## Results for crystals of space group P-3m1: net spin moments per atom

We computed the net spin moments per atom of 6 crystals of space group P-3m1 at the LDA level in GPAW, and the table gathers the values. The geometries used throughout were relaxed beforehand with PBE+D3(BJ), a different method from the one used for the properties. The mean atomic mass listed alongside is simply derived from each formula.

```
crystal,mean atomic mass (u),net moment per atom (μB)
VSnSe4,81,0.182
ZrVS4,45,0.164
HfVS4,60,0.161
Ti2VSnSe8,75,0.086
TiAl2PbO6,41,0.000
TiVS4,38,0.000
```

Broadly, where the mean atomic mass is higher, the net spin moment per atom is larger too. Ti2VSnSe8 and ZrVS4 run against this pattern. Ti2VSnSe8 has the higher mean atomic mass (75 u vs. 45 u), and still its net spin moment per atom, 0.086 μB, is smaller than the 0.164 μB found for ZrVS4.

Going down the group in the series TiVS4 0.000 μB, ZrVS4 0.164 μB, HfVS4 0.161 μB, the net spin moment per atom does not change in one direction throughout. Of the crystals listed, 3 contain titanium. Their net spin moment per atom averages 0.029 μB, against 0.169 μB for the remaining ones.